Computed density of states near the Fermi level and Fermi velocity for a set of crystals of two elements

Here the calculated density of states near the Fermi level and Fermi velocity are shown for 8 crystals of two elements. The values come from PBE calculations carried out in CP2K 2026.2. The calculations start from structures that were relaxed earlier with rev-vdW-DF2. The mean atomic mass follows from the formula of each crystal, so it is known before any calculation is run.

| crystal | structure | DOS within 0.2 eV of the Fermi level (states/eV per atom) | mean Fermi velocity (×10⁵ m/s) | mean atomic mass (u) |
|---|---|---|---|---|
| PtTe | R-3m | 0.488 | 7.61 | 161.3 |
| TiTe2 | CdI2 type | 0.475 | 4.29 | 101.0 |
| PtTe2 | CdI2 type | 0.416 | 5.66 | 150.1 |
| FeTe2 | CdI2 type | 1.150 | 2.22 | 103.7 |
| PdTe | R-3m | 0.527 | 7.39 | 117.0 |
| ReTe2 | CdI2 type | 0.678 | 3.39 | 147.1 |
| CoTe2 | CdI2 type | 0.539 | 5.36 | 104.7 |
| GeSe2 | CdI2 type | 0.294 | 3.25 | 76.9 |

Of the crystals in the table, PtTe has the highest Fermi velocity, at 7.61 ×10⁵ m/s, and FeTe2 has the lowest, at 2.22 ×10⁵ m/s. As a general tendency, the Fermi velocity and the mean atomic mass rise together: crystals whose Fermi velocity is higher usually have a higher mean atomic mass. This does not hold for CoTe2 and ReTe2. Although CoTe2 has the higher Fermi velocity of the two (5.36 ×10⁵ m/s against 3.39 ×10⁵ m/s), its mean atomic mass is lower, at 104.7 u against 147.1 u.